Elastic constant C44 and shear modulus of elemental crystals

The following table reports the elastic constant C44 and shear modulus of 9 elemental crystals. All values were computed at the r2SCAN+rVV10 level with the unnamed plane-wave code.

```json
[
  {"crystal": "Ti (bcc)", "C44 (GPa)": 5.08, "shear modulus (GPa)": 11.0},
  {"crystal": "Au (fcc)", "C44 (GPa)": 31.72, "shear modulus (GPa)": 21.9},
  {"crystal": "Ag (fcc)", "C44 (GPa)": 51.25, "shear modulus (GPa)": 33.5},
  {"crystal": "Si (I4/mmm)", "C44 (GPa)": 54.76, "shear modulus (GPa)": 49.8},
  {"crystal": "Fe (bcc)", "C44 (GPa)": 104.45, "shear modulus (GPa)": 70.0},
  {"crystal": "Mo (bcc)", "C44 (GPa)": 108.35, "shear modulus (GPa)": 129.1},
  {"crystal": "W (bcc)", "C44 (GPa)": 155.81, "shear modulus (GPa)": 163.7},
  {"crystal": "Co (fcc)", "C44 (GPa)": 176.98, "shear modulus (GPa)": 115.1},
  {"crystal": "Ir (fcc)", "C44 (GPa)": 290.21, "shear modulus (GPa)": 250.1}
]
```

Among the crystals considered, Ir has the highest elastic constant C44 (290.21 GPa) and Ti the lowest (5.08 GPa). The shear modulus tends to be higher where the elastic constant C44 is higher, although the trend is not strict. An exception is Co: its elastic constant C44 (176.98 GPa) is higher than that of Mo (108.35 GPa), yet its shear modulus (115.1 GPa) is lower than that of Mo (129.1 GPa).